Computed surface energy and mean nearest-neighbour distance in films with (001) faces that contain chlorine

In this table you will find 7 films with (001) faces that contain chlorine. I computed their surface energy and mean nearest-neighbour distance with PET-OMAD-S, running UPET.

| crystal | crystal structure | film | surface energy (J/m²) | mean nearest-neighbour distance (Å) |
|---|---|---|---|---|
| Hg2P3Cl(001) | C2/c | 3.7 Å | 0.360 | 2.35 |
| CsCl(001) | rock salt | 6.9 Å | 0.085 | 3.36 |
| KCl(001) | rock salt | 9.4 Å | 0.129 | 3.10 |
| V2Cl(001) | C222 | 11.5 Å | 3.979 | 2.34 |
| NaCl(001) | rock salt | 14.0 Å | 0.167 | 2.78 |
| AgCl(001) | rock salt | 8.2 Å | 0.193 | 2.70 |
| RbCl(001) | rock salt | 13.1 Å | 0.109 | 3.24 |

The mean nearest-neighbour distance ranges from 2.34 Å for V2Cl(001) up to 3.36 Å for CsCl(001). In this table the order by mean nearest-neighbour distance is the order by surface energy turned upside down. With 2.35 Å and 2.34 Å, Hg2P3Cl(001) and V2Cl(001) are almost equal in mean nearest-neighbour distance. Their surface energy, however, is 0.360 J/m² and 3.979 J/m².